Crystals that contain arsenic: bulk modulus, estimated Vickers hardness, mean nearest-neighbour distance and longitudinal speed of sound

We take 14 crystals that contain arsenic and compare their bulk modulus, estimated Vickers hardness, mean nearest-neighbour distance and longitudinal speed of sound, calculated with PET-OMat-S using UPET.

```
crystal       structure  bulk modulus (GPa)  estimated Vickers hardness (GPa)  mean nearest-neighbour distance (Å)  longitudinal speed of sound (km/s)
Al2AsP              R3m                73.8                                 6                                2.410                                6.60
Al3As2P          Cmc2_1                71.4                                 6                                2.416                                6.31
B5Sb3As2            R3m               106.2                                13                                2.167                                6.29
Al5InAs4P2         Pmm2                68.1                                 6                                2.458                                5.77
Al4GaAs5           Imm2                65.2                                 6                                2.483                                5.52
Al4SbAs3           P3m1                59.9                                 5                                2.510                                5.31
AlIn7AsN7            Pm               106.6                                 7                                2.143                                5.17
Al2Ga2SbAs2P       Ama2                61.2                                 6                                2.475                                5.13
Al2GaSbAs2        I-4m2                57.0                                 5                                2.535                                4.90
AlInAs2          Pmn2_1                56.7                                 5                                2.522                                4.63
AlGaInAs3        P6_3mc                57.2                                 5                                2.518                                4.61
Ga6Sb3AsP2         P31m                53.5                                 5                                2.487                                4.40
In3AsP2              Cc                54.1                                 4                                2.596                                4.40
AlIn5As4P2         Pmm2                54.0                                 4                                2.562                                4.37
```

On the whole, the crystals with a larger mean nearest-neighbour distance are the ones with a lower estimated Vickers hardness. The trend fails for B5Sb3As2 and AlIn7AsN7. B5Sb3As2 leads in mean nearest-neighbour distance, 2.167 Å to 2.143 Å, and yet its estimated Vickers hardness of 13 GPa is higher than the 7 GPa of AlIn7AsN7. The mean nearest-neighbour distance spans from AlIn7AsN7, at 2.143 Å, to In3AsP2, at 2.596 Å. Whether all of these crystals can be made is not something these calculations show. Some exist only on paper so far.